# Films that contain oxygen and their work function and density of states near the Fermi level

The table lists the work function and density of states near the Fermi level of 8 films that contain oxygen. All values were calculated with PBE in Quantum ESPRESSO. The crystal structures were relaxed beforehand with a different method, PBEsol.

| crystal | crystal structure | film | work function (eV) | DOS within 0.2 eV of the Fermi level (states/eV per atom) |
|---|---|---|---|---|
| Ba2CuO3(100) | Immm | 7.6 Å | 2.1 | 0.2 |
| MgNiO2(001) | – | 8 Å, Ni at the surface | 4.5 | 0.3 |
| Ru2W2SeO7(010) | – | 14 Å, Se at the surface | 4.7 | 0.4 |
| AgO(101) | P4_2/mmc | 11.1 Å | 5.4 | 0.5 |
| Ag3O4(010) | P2_1/c | 9.2 Å | 6.1 | 0.6 |
| Li2CuO2(010) | Immm | 7.4 Å | 3.0 | 0.7 |
| CdCu2O3(001) | – | 7 Å, Cu at the surface | 5.7 | 0.8 |
| CsSeO4(001) | I4_1/amd | 14.6 Å | 7.3 | 1.4 |

In most cases a larger work function goes with a higher density of states near the Fermi level. This is a tendency, not a law. Not every pair fits. For Ru2W2SeO7(010) the work function is 4.7 eV and the density of states near the Fermi level is 0.4 states/eV per atom. For Li2CuO2(010) they are 3.0 eV and 0.7 states/eV per atom. The density of states near the Fermi level of Ru2W2SeO7(010) is lower, although its work function is larger. CsSeO4(001) has the largest work function in the table, 7.3 eV. Ba2CuO3(100) has the smallest work function, 2.1 eV.